**Table of calculated minimum direct gaps for crystals with the wurtzite structure**

Calculations with PBE0, carried out in VASP 6.6.1, provided the minimum direct gaps of the 7 crystals with the wurtzite structure given in the table. All calculations were performed on structures previously relaxed with PBEsol. The mean atomic mass depends only on the chemical formula and is therefore not a result of the calculations.

```
crystal	mean atomic mass (u)	minimum direct gap (eV)
AlSb	74	2.33
CdS	72	2.93
AgI	117	3.21
AlAs	51	3.22
AlP	29	3.95
LiI	67	6.15
AlN	20	6.28
```

Where the mean atomic mass is higher, the minimum direct gap is mostly smaller. An exception to this trend is AgI: its mean atomic mass is higher than that of AlSb (117 u vs 74 u), yet its minimum direct gap is larger (3.21 eV vs 2.33 eV). Along the series AlN 6.28 eV, AlP 3.95 eV, AlAs 3.22 eV, AlSb 2.33 eV, in which one element is replaced by the one below it in the same group, the minimum direct gap decreases at each step. The minimum direct gap is largest for AlN (6.28 eV) and smallest for AlSb (2.33 eV).